Results for crystals of space group P3m1: elastic constant C44, shear modulus and Debye temperature

Listed are 12 crystals of space group P3m1 with their elastic constant C44, shear modulus and Debye temperature, as calculated in UPET with PET-MAD-S 1.6.

| crystal | C44 (GPa) | shear modulus (GPa) | elastic Debye temperature (K) |
|---|---|---|---|
| AlIn2SbAs2 | 23.4 | 25.36 | 242.04 |
| Ga3In2AuSb6 | 15.3 | 18.80 | 186.38 |
| NbVCO | 50.3 | 84.61 | 535.74 |
| InAuPd2Sn | 23.2 | 28.73 | 202.02 |
| Zn5Hg3SeS7 | 19.6 | 23.13 | 238.49 |
| Si11Sn | 41.5 | 49.72 | 504.11 |
| Al2In4Sb5P | 18.9 | 23.15 | 224.82 |
| Hf2NbC2N | 179.2 | 159.52 | 541.05 |
| Zn2CdHg3S6 | 16.2 | 17.97 | 201.14 |
| V2WCN2 | 219.7 | 233.55 | 766.07 |
| CuPdSnSb | 40.4 | 31.45 | 236.02 |
| Al3SbP2 | 33.7 | 36.55 | 395.47 |

Of the crystals listed, V2WCN2 had the highest elastic constant C44, 219.7 GPa, and Ga3In2AuSb6 the lowest elastic constant C44, 15.3 GPa. Where the elastic constant C44 was higher, the shear modulus was mostly higher too. The comparison of AlIn2SbAs2 with InAuPd2Sn ran the other way. With 23.4 GPa against 23.2 GPa, AlIn2SbAs2 had the higher elastic constant C44, yet its shear modulus of 25.36 GPa was lower than the 28.73 GPa of InAuPd2Sn. Crystals that contain carbon, 3 in all, averaged 149.7 GPa in elastic constant C44, against 25.8 GPa for the remaining ones.